### Crystals of space group P-31m: densities

The table lists the densities of 14 crystals of space group P-31m, calculated with PBE in the unnamed code. The mean atomic masses listed are formula-based values, not calculation results.

| crystal | mean atomic mass (u) | density (g/cm³) |
|---|---|---|
| PC5 | 15 | 2.2 |
| NaP3 | 29 | 2.1 |
| Mg5NiS6 | 31 | 3.0 |
| BaSi12 | 36 | 3.0 |
| Pd2PtS6 | 67 | 4.8 |
| GaAs3 | 74 | 5.3 |
| PdPt2S6 | 77 | 5.5 |
| Pd2PtSe6 | 98 | 7.8 |
| TiNbTe3 | 105 | 6.9 |
| Hf2SnSe6 | 106 | 5.8 |
| NbMo2Te6 | 117 | 6.6 |
| Hf2O | 124 | 13.3 |
| Ta2N | 125 | 15.5 |
| Hf6F | 156 | 12.8 |

The data show a general trend of density rising with mean atomic mass. Compared with Pd2PtSe6, Hf2SnSe6 has a higher mean atomic mass (106 u against 98 u), while its density is lower (5.8 g/cm³ against 7.8 g/cm³).

Despite heavier atoms, Hf2SnSe6 falls below Pd2PtSe6 in density. This follows from the larger volume per atom, 30.3 Å³ against 20.9 Å³, as density is the ratio of mean atomic mass to volume per atom. The density averages 10.6 g/cm³ over the 3 entries that contain hafnium and 5.7 g/cm³ over all other entries. Among the listed crystals, density is highest for Ta2N (15.5 g/cm³) and lowest for NaP3 (2.1 g/cm³). Volumes from PBE are usually slightly overestimated, so the densities are slightly underestimated.